**Point defects in crystals that contain hydrogen: change in volume per atom and distance to the site's neighbours**

I computed change in volume per atom and distance to the site's neighbours for 21 point defects in crystals that contain hydrogen with PET-OMat-S, using UPET. The results are in the table.

```
crystal     crystal structure                      defect  change in volume (%)  mean distance to neighbours (Å)
LiH2N                     I-4                     12.5% C                 1.872                           1.1140
Cs4HI2F                  Cmmm   O-doped, cell of 32 atoms                 0.014                           2.8332
CaHCl                P6_3/mmc   S-doped, cell of 24 atoms                -0.546                           2.9716
Mg2AsH                 P4/mmm  Te-doped, cell of 32 atoms                 2.991                           2.9674
TiH2                 fluorite  Mn-doped, cell of 24 atoms                -2.296                           1.8523
CaPbH4                 Pmn2_1  La-doped, cell of 24 atoms                 2.880                           2.4213
InH2F                  P4/mmm  Cd-doped, cell of 32 atoms                -0.136                           1.9226
RbKH2                    R-3m  Ba-doped, cell of 28 atoms                 1.372                           2.7565
Mg2OsH6                 Fm-3m  Na-doped, cell of 72 atoms                 0.973                           2.4136
TiNbH4                   R-3m  Mn-doped, cell of 24 atoms                -1.316                           1.8857
LiHS                     Ama2  Pb-doped, cell of 48 atoms                 3.536                           2.8817
K2PH4N                     Pm  Ba-doped, cell of 32 atoms                -1.780                           3.2940
MnNiHO3                Cmc2_1  Ag-doped, cell of 24 atoms                 1.911                           2.1559
CdSiH6                    R-3  Al-doped, cell of 32 atoms                 0.496                           1.7541
CrInH2O4                   Pm  Sn-doped, cell of 32 atoms                -0.038                           2.1387
ScTiH4                   R-3m  Zr-doped, cell of 24 atoms                 3.338                           2.0510
Ca2ZnGe3H2                 Pm  Rb-doped, cell of 32 atoms                 3.733                           2.6656
BaSrLi2H6              P4/mmm                     16.7% O                 0.812                           1.8794
AlH3                     Pnnm                    8.33% Ge                 1.073                           1.7070
Zr4H7O                  P-43m  Hf-doped, cell of 24 atoms                -0.609                           2.0832
AgHF2                    R-3m   S-doped, cell of 32 atoms                 2.558                           1.6869
```

The distance to the site's neighbours and the change in volume per atom show no clear connection here. Of all entries, Ba-doped K2PH4N has the largest distance to the site's neighbours (3.2940 Å) and LiH2N with 12.5% C the smallest (1.1140 Å). Mn-doped TiH2 and BaSrLi2H6 with 16.7% O have nearly the same distance to the site's neighbours, 1.8523 Å and 1.8794 Å, but clearly different changes in volume per atom: -2.296 % and 0.812 %. The 3 crystals that contain calcium have a mean distance to the site's neighbours of 2.6862 Å. The others average 2.1876 Å.